### Crystals of three elements: band gaps

The band gaps listed here for 8 crystals of three elements are calculated values. We obtained them with LDA+U in SIESTA. The structures used here are not relaxed with the same method. They were relaxed earlier with PBE. No calculation went into the mean atomic mass. It is derived from the formula of each crystal.

| crystal | structure | band gap (eV) | mean atomic mass (u) |
|---|---|---|---|
| MgHg7O8 | P3m1 | 0.0 | 97.28 |
| MgCd7O8 | P3m1 | 0.0 | 58.70 |
| MgZn7O8 | P3m1 | 1.0 | 38.12 |
| Ni3SO6 | R3 | 1.5 | 30.41 |
| CrAgO2 | C2/m | 1.6 | 47.97 |
| TiNiO3 | R-3 | 2.6 | 30.91 |
| ZrTi3O8 | P1 | 2.9 | 30.23 |
| TiSi2O6 | C2 | 4.4 | 22.23 |

As a rule, the band gap is smaller where the mean atomic mass is higher. This is a tendency, not a strict law. CrAgO2 and MgZn7O8 go against this tendency. CrAgO2 has the higher mean atomic mass of the two (47.97 u against 38.12 u), yet its band gap (1.6 eV) is larger than that of MgZn7O8 (1.0 eV). Of the crystals in the table, 3 contain titanium. Their band gap averages 3.3 eV, while the other crystals average 0.8 eV.